Below are 6 crystals that contain sulfur with their elastic constant C11 and minimum direct gap. The values come from calculations with HSE06+D3, run in VASP 6.6.1.

```
crystal  structure  C11 (GPa)  minimum direct gap (eV)
AlSnPS        P3m1        112                    1.821
ScSiS3       P-31m        120                    1.992
ZrS2     CdI2 type        137                    2.573
AlGePS        P3m1        137                    2.729
AlSiPS        P3m1        145                    2.865
CSO            R3m          8                    6.372
```

No clear tendency connects the minimum direct gap with the elastic constant C11 in these crystals. The largest value of the elastic constant C11 is 145 GPa, for AlSiPS. The smallest is 8 GPa, for CSO.